# Table of formation energy, density and volume per atom for crystals that contain lutetium

Calculations with PBEsol in VASP 6.6.1 gave the formation energy, density and volume per atom of 10 crystals that contain lutetium shown in the table. The mean atomic mass listed for each crystal follows directly from its formula.

```
crystal,formation energy (eV/atom),density (g/cm³),mean atomic mass (u),volume per atom (Å³)
CaLuB6C6 (R3m),-0.0385,4.4,25.1,9.56
LuNbO4 (Cmmm),-3.1213,7.2,55.3,12.69
Lu2YN3 (Immm),-1.9993,9.9,80.1,13.41
Lu2ScNbO7 (Cm),-3.3430,6.0,54.5,15.10
Lu2GaPt8Sb (R3m),-0.6984,16.5,175.2,17.61
BaLuIO2 (Cmcm),-2.8851,6.5,94.2,24.15
LuY2Cd3 (P-3m1),-0.3539,7.8,115.0,24.61
LuS (wurtzite),-1.4188,6.9,103.5,25.06
LuCuAsI (P3m1),-0.5506,7.0,110.1,26.05
LuSe (wurtzite),-1.1465,7.5,127.0,28.06
```

Among the crystals listed, volume per atom is largest for LuSe and smallest for CaLuB6C6, with 28.06 Å³ and 9.56 Å³ respectively. Crystals with a higher mean atomic mass tend to have a larger volume per atom. Lu2GaPt8Sb and LuS do not follow this tendency. The mean atomic mass of Lu2GaPt8Sb is higher (175.2 u vs. 103.5 u), yet its volume per atom is smaller than that of LuS (17.61 Å³ vs. 25.06 Å³).